This entry gives the calculated maximum zone-centre phonon frequency without LO shift, minimum optical phonon frequency and mean nearest-neighbour distance for 12 crystals that contain magnesium, obtained with PBEsol in GPAW.

| crystal | structure | max. phonon at Γ, no LO shift (cm⁻¹) | min. optical phonon at Γ (cm⁻¹) | mean nearest-neighbour distance (Å) |
|---|---|---|---|---|
| Mg2CdCu | Heusler | 241.9 | 81.82 | 2.837 |
| MgHgTe2 | R3m | 243.7 | 26.39 | 2.796 |
| Mg3Ag2Te4 | P-43m | 256.4 | 22.21 | 2.788 |
| MgCdTe2 | P-4m2 | 256.6 | 41.49 | 2.789 |
| MgZnTe2 | P-4m2 | 275.2 | 50.67 | 2.676 |
| MgCdSe2 | P-4m2 | 281.4 | 55.64 | 2.585 |
| MgZnSe2 | P-4m2 | 304.3 | 68.97 | 2.482 |
| MgAl | R-3m | 306.1 | 152.47 | 2.992 |
| MgCdS2 | P-4m2 | 341.4 | 80.95 | 2.465 |
| Mg6AsP3 | R-3m | 376.6 | -50.93 | 2.593 |
| MgZnO2 | P-6m2 | 509.0 | 196.77 | 2.007 |
| MgScHC | P4/mmm | 1119.8 | 179.16 | 2.153 |

MgAl shows the largest mean nearest-neighbour distance in the table, at 2.992 Å, while MgZnO2 shows the smallest mean nearest-neighbour distance, at 2.007 Å. As a rule, the maximum zone-centre phonon frequency without LO shift is lower where the mean nearest-neighbour distance is larger, with some exceptions.

Against the trend, the maximum zone-centre phonon frequency without LO shift of MgAl is higher than that of Mg3Ag2Te4, 306.1 cm⁻¹ against 256.4 cm⁻¹, although its mean nearest-neighbour distance is larger, 2.992 Å against 2.788 Å. In the series MgCdS2 2.465 Å, MgCdSe2 2.585 Å, MgCdTe2 2.789 Å, one element moves down its group of the periodic table, and the mean nearest-neighbour distance rises at each step.

When a phonon frequency in the table carries a minus sign, it represents an imaginary mode, which indicates that this form of the structure is not stable.